## Crystals of four elements: formation energy and mean nearest-neighbour distance

The formation energy and mean nearest-neighbour distance given here for 15 crystals of four elements are calculated values (PBEsol, Quantum ESPRESSO). The mean atomic mass in the table is determined by the composition alone and is not an output of the calculations.

```
crystal      structure  formation energy (eV/atom)  mean nearest-neighbour distance (Å)  mean atomic mass (u)
Ti4Zn3SnO12       Im-3                      -2.393                               2.0082                    35
YSc4GaN6            Cm                      -1.660                               2.1795                    35
ScGaCu2O4         Imm2                      -1.870                               1.8798                    38
AlInCu2O4         C2/m                      -1.597                               1.8839                    42
Zn2SiGeP4          I-4                      -0.264                               2.2866                    44
TiAl4Co6Mo      I4/mmm                      -0.433                               2.4576                    50
HfTi3WC5           R3m                      -0.757                               2.1714                    57
Be3CdTe2S2        Cmm2                      -0.521                               2.2812                    57
ScNbPb2O6         Pmm2                      -2.367                               2.0361                    65
Al4NiPtRu2        R-3m                      -0.771                               2.5127                    70
HfTiSi2Ge2        F222                      -0.548                               2.6156                    71
La2TiAlSe6       Fm-3m                      -1.212                               2.6279                    83
GaIn4Sb2P3        Imm2                      -0.124                               2.5924                    87
RbGeI2Br            Cm                      -1.039                               2.8729                    98
GaIn4Bi2P3        Imm2                      -0.044                               2.6198                   104
```

With some exceptions, the crystals with a larger mean nearest-neighbour distance are also those with a higher mean atomic mass. An exception is Zn2SiGeP4: its mean nearest-neighbour distance is larger than that of ScNbPb2O6 (2.2866 Å against 2.0361 Å), yet its mean atomic mass is lower (44 u against 65 u).